On the density, volume per atom and formation energy of crystals of space group Pmn2_1

The table lists the density, volume per atom and formation energy of 20 crystals of space group Pmn2_1, calculated with PET-MAD-S 1.6+D3(BJ) in UPET.

| crystal | density (g/cm³) | volume per atom (Å³) | formation energy (eV/atom) |
|---|---|---|---|
| ZrTiPt2Si2 | 10.55 | 15.360 | -1.17 |
| IrSbS | 9.98 | 19.200 | -0.62 |
| IrPS | 9.10 | 15.530 | -0.89 |
| MoTeSe | 6.99 | 23.953 | -0.45 |
| NbIr2BiS8 | 6.37 | 20.492 | -0.65 |
| Bi2S2BrCl | 6.21 | 26.604 | -0.84 |
| In2TeS | 5.82 | 27.766 | -0.55 |
| In2SeS | 5.60 | 25.241 | -0.70 |
| Sb2TeSI2 | 5.52 | 32.924 | -0.45 |
| Ga3In3Sb2As2P2 | 5.34 | 26.131 | -0.30 |
| In4Se3S | 5.28 | 28.647 | -0.69 |
| As2SeSI2 | 5.04 | 28.286 | -0.32 |
| AlInSbAs | 4.95 | 28.398 | -0.32 |
| LiAgH2 | 4.68 | 10.359 | -0.09 |
| LiSbBr2F2 | 4.36 | 20.737 | -1.92 |
| ScVSi2 | 4.23 | 14.937 | -0.66 |
| SbAsS3 | 4.13 | 23.562 | -0.28 |
| AlBN2 | 3.45 | 7.929 | -1.25 |
| LiAgCl2 | 3.38 | 22.784 | -1.36 |
| Al2SeS | 2.84 | 24.099 | -0.86 |

Across the table, the density gave no clear indication of the formation energy. Averaged over the 3 crystals that contain iridium, the density was 8.48 g/cm³, compared with 5.20 g/cm³ for the others.